Calculated Debye temperature and Young's modulus for crystals of space group R3m that contain tellurium

This log entry collects the Debye temperature and Young's modulus of 10 crystals of space group R3m that contain tellurium, calculated at the PBEsol level in SIESTA.

| crystal | elastic Debye temperature (K) | Young's modulus (GPa) |
|---|---|---|
| SnTe | 227 | 75.94 |
| NbAu3Te3Se | 145 | 37.65 |
| ZnCd3Te3Se | 171 | 40.03 |
| NaScTeS | 308 | 70.82 |
| ZnCd3TeSe3 | 183 | 42.39 |
| ZnHgTeSe | 161 | 40.06 |
| Cd2TeSe | 161 | 35.87 |
| MgHgTeSe | 158 | 34.54 |
| NbCu3Te3Se | 213 | 54.64 |
| InCuTeS | 181 | 37.95 |

As a rule, though with exceptions, the Debye temperature is higher in crystals whose Young's modulus is higher. Compared with InCuTeS, ZnHgTeSe has a higher Young's modulus, 40.06 GPa against 37.95 GPa, and nevertheless a lower Debye temperature, 161 K against 181 K. Looking down the Young's modulus column, the values run from 34.54 GPa for MgHgTeSe to 75.94 GPa for SnTe.